The table below holds the density of states near the Fermi level, volume per atom, density and formation energy for 15 crystals that contain niobium. All values are computed with PBEsol in VASP 6.6.1. Calculations of this kind do not show whether all of these crystals can be made, and some of them exist only on paper.

```
crystal     structure  DOS within 0.2 eV of the Fermi level (states/eV per atom)  volume per atom (Å³)  density (g/cm³)  formation energy (eV/atom)
Li2NbBiO6        P4/m                                                       0.04                12.025             5.69                     -1.8222
ZrNb2C3         P-3m1                                                       0.31                11.525             7.52                     -0.7557
NbAl6W         P4/mmm                                                       0.42                15.260             5.97                     -0.2694
TiNb2MoN4        P3m1                                                       0.44                10.160             7.88                     -1.2082
NbW2Mo2          Fmmm                                                       0.49                15.869            13.66                     -0.0405
Nb2WCN2          I4mm                                                       0.52                10.510            10.79                     -0.6388
Nb2MoN3        I4/mmm                                                       0.55                10.309             8.69                     -0.9040
Nb3C2           P-3m1                                                       0.56                12.766             7.88                     -0.5827
TaNbS5           Amm2                                                       0.56                23.823             4.32                     -0.6398
TaNbCrN3         Imm2                                                       0.56                 9.915            10.27                     -0.9633
Nb4WSi5          R-3m                                                       0.63                16.329             7.08                     -0.1090
Nb2Cd3Sb4       P-43m                                                       0.76                28.417             6.56                      0.2964
NbCr             Cmmm                                                       0.78                14.394             8.36                      0.1664
NbCoMo           Ima2                                                       1.09                14.302             9.59                     -0.1013
NbW3       Cu3Au type                                                       1.42                16.500            16.21                      0.5008
```

As a rule, the volume per atom is larger where the formation energy is higher, though not in every case. This does not hold for NbCr and TaNbS5: NbCr has the higher formation energy of the two, 0.1664 eV/atom against -0.6398 eV/atom, and still the smaller volume per atom, 14.394 Å³ against 23.823 Å³. The tendency likewise fails for Nb2MoN3 against Li2NbBiO6. The formation energy is higher for Nb2MoN3 (-0.9040 eV/atom) than for Li2NbBiO6 (-1.8222 eV/atom), while the volume per atom is smaller for Nb2MoN3 (10.309 Å³) than for Li2NbBiO6 (12.025 Å³).